All values in the table come from EAM calculations in LAMMPS, and they cover the elastic constant C11, minimum optical phonon frequency and elastic constant C33 of 19 crystals of three elements.

```
crystal	C11 (GPa)	min. optical phonon at Γ (cm⁻¹)	C33 (GPa)
Al4NiCu2 (R3m)	127.48	52	100.61
TiAl2Cu (R3m)	137.26	86	134.58
Al3Cu3Ag (R3m)	148.12	44	131.27
TiCuAg2 (P3m1)	154.72	54	182.66
Fe4Ni3Pt (P4/mmm)	174.55	107	175.01
Fe2Co2Ni (I4mm)	181.21	165	187.54
AlAuPd6 (P4/mmm)	199.13	85	198.90
Fe2Co3Pd3 (P-4m2)	212.31	110	215.76
Ag2Au3Pt (P4mm)	213.28	39	148.70
FeCo6Pt (P4/mmm)	217.12	114	184.93
Fe2Co5Cu3 (P3m1)	227.00	36	293.43
Co2Cu4Pt (R3m)	229.02	39	256.35
NiPt2W (P4/mmm)	231.88	87	291.07
Ni2PdPt (I4/mmm)	250.00	113	229.84
Co3Ni2Pd2 (R3m)	255.04	48	270.19
Fe3Pd3Pt2 (P-4m2)	262.60	90	243.31
Fe6Pd5Pt (P4/mmm)	276.50	39	202.24
FeCo2Ni (R-3m)	280.63	87	304.72
CoCuPt2 (R3m)	299.10	60	284.03
```

The elastic constant C11 and the minimum optical phonon frequency don't seem to be related in any clear way here. Fe2Co2Ni has the highest minimum optical phonon frequency in the table, at 165 cm⁻¹, and Fe2Co5Cu3 the lowest, at 36 cm⁻¹. The 7 crystals that contain copper have a mean minimum optical phonon frequency of 53 cm⁻¹, and the others one of 90 cm⁻¹.